All values of net spin moment per atom, degree of spin polarisation near the Fermi level and density of states near the Fermi level in this table come from PBEsol calculations performed with the unnamed plane-wave code on 10 crystals that contain oxygen.

| crystal | net moment per atom (μB) | degree of spin polarisation (%) | DOS within 0.2 eV of the Fermi level (states/eV per atom) |
|---|---|---|---|
| Ba2CeRuO6 (Fm-3m) | 0.200 | 92 | 0.4 |
| Ce2CuO4 (I4/mmm) | 0.193 | 81 | 1.3 |
| ZrFe2PbO6 (R32) | 0.594 | 75 | 0.5 |
| Ca2V2S3O3 (Fmm2) | 0.192 | 72 | 0.4 |
| CeCu2BiSe2O2 (P4mm) | 0.113 | 94 | 1.2 |
| CdCoO2 (P4/nmm) | 0.760 | 95 | 0.8 |
| Ba2ScRuO6 (Fm-3m) | 0.275 | 43 | 0.3 |
| Nd2NiO4 (I4/mmm) | 0.764 | 91 | 1.9 |
| Gd2CuO4 (I4/mmm) | 1.997 | 9 | 0.1 |
| Nd2CuO4 (I4/mmm) | 0.801 | 95 | 1.7 |

The lowest density of states near the Fermi level is found for Gd2CuO4 (0.1 states/eV per atom), the highest density of states near the Fermi level for Nd2NiO4 (1.9 states/eV per atom). In most cases, a higher density of states near the Fermi level goes together with a higher degree of spin polarisation near the Fermi level.

Compared with CdCoO2, Nd2NiO4 has a higher density of states near the Fermi level (1.9 states/eV per atom vs. 0.8 states/eV per atom) and still a lower degree of spin polarisation near the Fermi level (91 % vs. 95 %), contrary to the trend. The tendency is also broken by Ce2CuO4 and Ba2CeRuO6, since Ce2CuO4, despite its higher density of states near the Fermi level (1.3 states/eV per atom, compared with 0.4 states/eV per atom for Ba2CeRuO6), has a degree of spin polarisation near the Fermi level of 81 %, which is lower than the 92 % of Ba2CeRuO6.